The table lists the surface energy, electron affinity and band gap of 14 films with (11-20) faces that contain sulfur, calculated with r2SCAN in the unnamed code.

```
crystal	crystal structure	film	surface energy (J/m²)	electron affinity (eV)	band gap (eV)
Be3CdSeS3(11-20)	R3m	3.6 Å	0.20	3.07	3.6
Mg2Zn2SeS3(11-20)	P3m1	3.9 Å	0.46	2.89	3.6
KYS2(11-20)	R-3m	4.1 Å	0.59	2.01	3.5
MgZn4S5(11-20)	R3m	5.8 Å	0.58	3.10	3.2
MgZn4SeS4(11-20)	R3m	5.8 Å	0.56	3.20	3.0
Zn2SeS(11-20)	P3m1	9.7 Å	0.41	3.40	2.7
ScInS2(11-20)	P6_3/mmc	3.7 Å	0.46	3.36	2.4
Zn2Cd3Se2S3(11-20)	R3m	6.1 Å	0.43	3.82	2.2
Zn2Cd2HgS5(11-20)	R3m	8.0 Å	0.35	4.23	2.0
ZnCdSeS(11-20)	R3m	10.0 Å	0.29	4.01	2.0
ZnAlPS(11-20)	R3m	5.7 Å	0.84	4.36	1.5
In2S3(11-20)	R-3c	13.1 Å	0.58	5.62	0.8
SnPbTeS(11-20)	R3m	11.0 Å	0.31	3.85	0.6
Cd3SeS2(11-20)	P-3m1	7.7 Å	0.63	4.74	0.6
```

In2S3(11-20) has the largest electron affinity in the table, 5.62 eV. KYS2(11-20) has the smallest electron affinity, 2.01 eV. As a tendency, the electron affinity is smaller where the band gap is larger. ZnAlPS(11-20) and SnPbTeS(11-20) go against it. Although the band gap of ZnAlPS(11-20) (1.5 eV) is larger than that of SnPbTeS(11-20) (0.6 eV), its electron affinity (4.36 eV) is larger than the 3.85 eV of SnPbTeS(11-20).